The following table holds calculated distance to the site's neighbours, substitution energy and change in volume per atom for 11 point defects in crystals that contain aluminium. The calculations used r2SCAN and were run in the unnamed plane-wave code.

```
crystal     crystal structure                      defect  mean distance to neighbours (Å)  substitution energy (eV)  change in volume (%)
Al2Ga2PN3                  Pm   O-doped, cell of 32 atoms                           2.1656                      -1.3                  1.48
Al5FeCu4               P4/mmm  Ru-doped, cell of 40 atoms                           2.5059                      -1.3                  0.92
Ti5Al2C3                 R-3m  Si-doped, cell of 40 atoms                           2.9453                      -0.3                 -0.82
MnAl12                   Im-3  Co-doped, cell of 52 atoms                           2.6557                       0.0                 -0.05
Ti3Mn8Al                 P3m1  Hf-doped, cell of 36 atoms                           2.8207                       0.2                  1.00
AlFe3                   Fm-3m  Ru-doped, cell of 32 atoms                           2.5608                       0.2                  1.13
AlCu                     C2/m  Ga-doped, cell of 30 atoms                           2.7235                       0.3                  0.07
ZrAl3                  I4/mmm  Hf-doped, cell of 32 atoms                           2.8929                       0.4                 -0.29
Zn2Al7                  P-31m  Cd-doped, cell of 27 atoms                           2.8712                       0.5                  1.91
NbAl3                  I4/mmm  Cd-doped, cell of 36 atoms                           2.8584                       1.3                  0.99
Zn3Al2SnO8                 Cm  Si-doped, cell of 28 atoms                           1.7547                       2.9                  0.50
```

Between distance to the site's neighbours and substitution energy, the values in the table reveal no clear connection.

The defect energies apply to neutral defects, with atoms exchanged with the pure elements.